# Mean nearest-neighbour distance, maximum zone-centre phonon frequency without LO shift and minimum optical phonon frequency for crystals that contain aluminium: calculated values

We computed mean nearest-neighbour distance, maximum zone-centre phonon frequency without LO shift and minimum optical phonon frequency with MACE-MPA-0 in MACE for 16 crystals that contain aluminium, and the table gives the results.

```
crystal	structure	mean nearest-neighbour distance (Å)	max. phonon at Γ, no LO shift (cm⁻¹)	min. optical phonon at Γ (cm⁻¹)
NaNb2AlO6	P4/mmm	2.18	663	-181
Gd2AlGaO6	C2/m	2.02	673	-131
Ti2Al4W3	C222	2.63	317	-62
Al2In4Sb2PN3	Pm	2.27	615	16
Al7GaAg4	R3m	2.65	237	28
LiAl4Ag3O8	C2	1.89	823	30
AlGaIn2Sb4	Amm2	2.74	280	36
Mn3Al5CdCu3	P4mm	2.58	301	57
AlInB2N4	P3m1	1.68	1091	73
AlGaPN	Cm	2.07	614	78
Al2SbP	P3m1	2.46	394	85
AlCu2Au	Pmmm	2.60	253	103
ZnAlNO	Pca2_1	1.89	719	118
Y2ScAlO6	R3	2.03	621	161
AlGaB2N4	P-42m	1.71	862	246
AlBN2	R3m	1.64	963	296
```

For the mean nearest-neighbour distance, the extremes are AlGaIn2Sb4 (2.74 Å) and AlBN2 (1.64 Å). For most of these crystals, a larger mean nearest-neighbour distance goes along with a lower maximum zone-centre phonon frequency without LO shift. The tendency does not hold for NaNb2AlO6 and AlGaPN. The mean nearest-neighbour distance is 2.18 Å for NaNb2AlO6 and 2.07 Å for AlGaPN, while the maximum zone-centre phonon frequency without LO shift is 663 cm⁻¹ and 614 cm⁻¹ respectively, so the maximum zone-centre phonon frequency without LO shift of NaNb2AlO6 is higher. The phonon table uses a common convention, where imaginary frequencies are written with a minus sign. Such a frequency means the structure cannot stay stable in this form.